Computed change in volume per atom, density of states near the Fermi level and distance to the site's neighbours of selected point defects in crystals that contain arsenic

We calculated the change in volume per atom, density of states near the Fermi level and distance to the site's neighbours of 15 point defects in crystals that contain arsenic with PBE, using the unnamed code. The table shows the results.

```
crystal,crystal structure,defect,change in volume (%),DOS within 0.4 eV of the Fermi level (states/eV per atom),mean distance to neighbours (Å)
ZnSiAs2,R3m,"Sb-doped, cell of 28 atoms",3.9,0.2,2.7102
GaAs,NiAs type,"Sn-doped, cell of 36 atoms",1.5,0.5,2.8164
AlGaAsN,P3m1,"Ge-doped, cell of 36 atoms",1.1,0.1,2.4770
TaNb3AsP3,Cm,"Ge-doped, cell of 24 atoms",1.0,0.3,2.6088
CdGeAs2,Amm2,"In-doped, cell of 32 atoms",0.9,0.3,2.6724
NaLiSn4As4,P2/m,"In-doped, cell of 30 atoms",0.7,0.3,2.6957
Sn4As3P,Pm-3m,"S-doped, cell of 32 atoms",0.6,0.4,2.9541
In2AsN,R3m,"7.14% Cd, −2% biaxial strain in the (0001) plane",0.3,0.2,2.3957
SrCu4As2,R-3m,7.14% S,0.1,0.2,2.4626
NbAs2,I4/mmm,11.1% Ti,-0.5,0.5,2.8069
Ga7Sb6As,R3m,16.7% Se,-0.6,0.2,2.6191
LaAs,rock salt,12.5% Ca,-0.7,0.3,3.0953
BaZnCuAs2,I-4m2,"Sr-doped, cell of 25 atoms",-1.2,0.4,3.7040
Al2In6AsN7,Cm,"Ge-doped, cell of 32 atoms",-1.9,0.1,1.9443
GaInSbAs,R3m,"Ge-doped, cell of 28 atoms",-1.9,0.2,2.5816
```

As a tendency, the distance to the site's neighbours increases with the density of states near the Fermi level, so crystals with a higher density of states near the Fermi level mostly show a larger distance to the site's neighbours. An exception is Ge-doped TaNb3AsP3, whose density of states near the Fermi level of 0.3 states/eV per atom is higher than that of Sb-doped ZnSiAs2 (0.2 states/eV per atom), while its distance to the site's neighbours, 2.6088 Å, is smaller than that of Sb-doped ZnSiAs2, 2.7102 Å. The distance to the site's neighbours ranges from 1.9443 Å for Ge-doped Al2In6AsN7 to 3.7040 Å for Sr-doped BaZnCuAs2. On average, the distance to the site's neighbours is 2.2723 Å for the 3 crystals that contain nitrogen and 2.8106 Å for the rest.